### Calculated shortest interatomic distance and band gap of crystals of three elements

This table holds calculated shortest interatomic distance and band gap for 7 crystals of three elements. The calculations used r2SCAN and were run in the unnamed plane-wave code.

```
crystal         structure  shortest distance (Å)  band gap (eV)
BiVO4              I4_1/a                  1.723           2.48
NaMgF3   cubic perovskite                  1.944           7.07
KNbO3    cubic perovskite                  1.998           1.95
RbBiF6                R-3                  2.006           3.87
Li2PdO3              C2/m                  2.007           1.89
V2AlC            P6_3/mmc                  2.009           0.00
HfCdO3   cubic perovskite                  2.036           0.00
```

Crystals with a larger band gap mostly have a smaller shortest interatomic distance. NaMgF3 and BiVO4 go against this tendency. NaMgF3 has the larger band gap of the two (7.07 eV against 2.48 eV). Yet its shortest interatomic distance is larger: 1.944 Å against 1.723 Å. Mean band gap: 1.58 eV for the 4 crystals that contain oxygen, 3.65 eV for the rest.